# Crystals that contain cobalt compared by density of states near the Fermi level, formation energy and mean nearest-neighbour distance

For a first look at crystals that contain cobalt, the table shows the density of states near the Fermi level, formation energy and mean nearest-neighbour distance of 9 of them, as calculated with PBEsol in VASP.

```
crystal,structure,DOS within 0.2 eV of the Fermi level (states/eV per atom),formation energy (eV/atom),mean nearest-neighbour distance (Å)
NbCoRu,Imma,1.3,-0.13,2.5512
CoNi2Pd,P-6m2,1.3,0.07,2.4510
CoCuRu2,Pmm2,1.2,0.24,2.5527
VCo3Si4,R3,0.9,-0.56,2.2940
CoNi3Sn4,P2/m,0.6,-0.26,2.5477
ZrHfCo4Si4,Cmmm,0.5,-0.87,2.3457
CoCuAu2Sn4,P2/m,0.5,-0.17,2.6150
InCo3BiS2,R-3m,0.5,-0.35,2.3010
CoPt3Si4,Pm,0.3,-0.74,2.3532
```

The crystals that contain silicon, 3 in all, have a mean density of states near the Fermi level of 0.6 states/eV per atom, while the other crystals have a mean of 0.9 states/eV per atom. Crystals with a higher density of states near the Fermi level mostly have a higher formation energy as well. The trend is not followed by VCo3Si4 and CoCuAu2Sn4. The density of states near the Fermi level of VCo3Si4 is higher (0.9 states/eV per atom, against 0.5 states/eV per atom for CoCuAu2Sn4), while the formation energy of VCo3Si4, at -0.56 eV/atom, is lower than the -0.17 eV/atom of CoCuAu2Sn4.